### Exercise: maximum zone-centre phonon frequency without LO shift and density of crystals of three elements

Below are 11 crystals of three elements. Their maximum zone-centre phonon frequency without LO shift and density were computed at the Stillinger-Weber level with LAMMPS 22 Jul 2025.

```
crystal    structure  max. phonon at Γ, no LO shift (cm⁻¹)  density (g/cm³)
Zn5Cd2S7         R3m                                   460             4.36
Zn7Se3S4         R3m                                   462             4.62
Cd4TeS3           Cm                                   367             5.19
Cd5HgS6         P3m1                                   381             5.31
Zn6Te5Se        P31m                                   305             5.61
Zn2HgS3   I2_12_12_1                                   507             5.82
Cd2TeSe         P3m1                                   242             5.83
CdHg2S3         P3m1                                   368             6.74
CdHg3Te4       P-4m2                                   193             7.53
Hg2TeS        P6_3mc                                   329             8.03
Hg4TeSe3        Pmm2                                   213             8.22
```

Look at the column for the density. Its largest entry, 8.22 g/cm³, is that of Hg4TeSe3. Its smallest entry, 4.36 g/cm³, is that of Zn5Cd2S7. The density and the maximum zone-centre phonon frequency without LO shift are roughly opposed here. A higher density generally comes with a lower maximum zone-centre phonon frequency without LO shift. Zn2HgS3 and Cd4TeS3 run against this tendency. Although Zn2HgS3 has the higher density (5.82 g/cm³, compared with 5.19 g/cm³ for Cd4TeS3), its maximum zone-centre phonon frequency without LO shift of 507 cm⁻¹ is higher than the 367 cm⁻¹ of Cd4TeS3. Next, compare CdHg2S3 with Zn6Te5Se. This comparison also goes against the tendency. The density is 6.74 g/cm³ for CdHg2S3 and 5.61 g/cm³ for Zn6Te5Se, so the density of CdHg2S3 is higher. The maximum zone-centre phonon frequency without LO shift is 368 cm⁻¹ for CdHg2S3 and 305 cm⁻¹ for Zn6Te5Se. Thus the maximum zone-centre phonon frequency without LO shift of CdHg2S3 is higher than that of Zn6Te5Se. We now average the density over two groups. For the 6 crystals that contain mercury, the mean is 6.94 g/cm³. For all others it is 5.12 g/cm³. Compare Zn2HgS3 and Cd2TeSe. Their densities are nearly equal, 5.82 g/cm³ and 5.83 g/cm³. Their maximum zone-centre phonon frequencies without LO shift differ clearly, 507 cm⁻¹ against 242 cm⁻¹.